### Results for crystals of four elements: band gap and effective electron mass

The values in this table were calculated, not taken from elsewhere: band gap and effective electron mass for 6 crystals of four elements, from PBE runs in Quantum ESPRESSO 7.5. The structures were not relaxed in these runs, as that had already been done with PBEsol. I took the mean atomic mass directly from the formula, as it did not come out of the calculations.

```
crystal	structure	mean atomic mass (u)	band gap (eV)	electron mass (mₑ)
Y3Sc2InN6	P2/m	46.3	0.6	0.26
Ba3HfTi2O9	P4/mmm	55.3	1.8	0.66
ScPb2SbO6	P4/mmm	67.7	2.3	0.30
ZrSi4GeN8	Pm	27.7	2.6	0.76
ScGa2InO6	R3	39.5	2.9	0.31
Ca2ZrTiO6	P4mm	31.5	3.0	0.78
```

Of all the crystals in the table, Ca2ZrTiO6 came out with the largest effective electron mass, 0.78 mₑ, while Y3Sc2InN6 came out with the smallest effective electron mass, 0.26 mₑ. Crystals with a larger effective electron mass mostly had a larger band gap as well. Ba3HfTi2O9 and ScPb2SbO6 did not fit this. The effective electron mass of Ba3HfTi2O9 was larger (0.66 mₑ against 0.30 mₑ), but its band gap was smaller, 1.8 eV against 2.3 eV. Taking only the 3 crystals that contain scandium, I got a mean effective electron mass of 0.29 mₑ. The others gave a mean of 0.73 mₑ.